Calculated values of minimum optical phonon frequency, bulk modulus and estimated Vickers hardness for crystals that contain gallium

For 7 crystals that contain gallium, the minimum optical phonon frequency, bulk modulus and estimated Vickers hardness were calculated with PET-OMat-S using UPET 0.3.1. The results are given in the table below.

\begin{tabular}{lrrr}
\hline
crystal & min. optical phonon at Γ (cm⁻¹) & bulk modulus (GPa) & estimated Vickers hardness (GPa) \\
\hline
GaB2PN2 (P3m1) & 108.6 & 180.76 & 8 \\
GaInP2 (P3m1) & 60.1 & 65.53 & 6 \\
Al2Ga3InP6 (P-4m2) & 60.0 & 74.51 & 7 \\
GaIn2SbAs2 (Cm) & 46.2 & 46.45 & 4 \\
Ga5InAs6 (P3m1) & 32.8 & 56.17 & 5 \\
Ga4In2As3P3 (P3m1) & 31.4 & 59.95 & 5 \\
Ga6InSb4As3 (R3m) & 25.1 & 46.49 & 4 \\
\hline
\end{tabular}

Among these crystals, the bulk modulus reached its maximum of 180.76 GPa for GaB2PN2 and its minimum of 46.45 GPa for GaIn2SbAs2. In most cases, a higher bulk modulus was accompanied by a higher estimated Vickers hardness. For the 4 crystals that contain arsenic, the bulk modulus averaged 52.27 GPa. The other crystals averaged 106.93 GPa. Calculations of this kind do not show whether all of these crystals can be made, and some of them exist only on paper.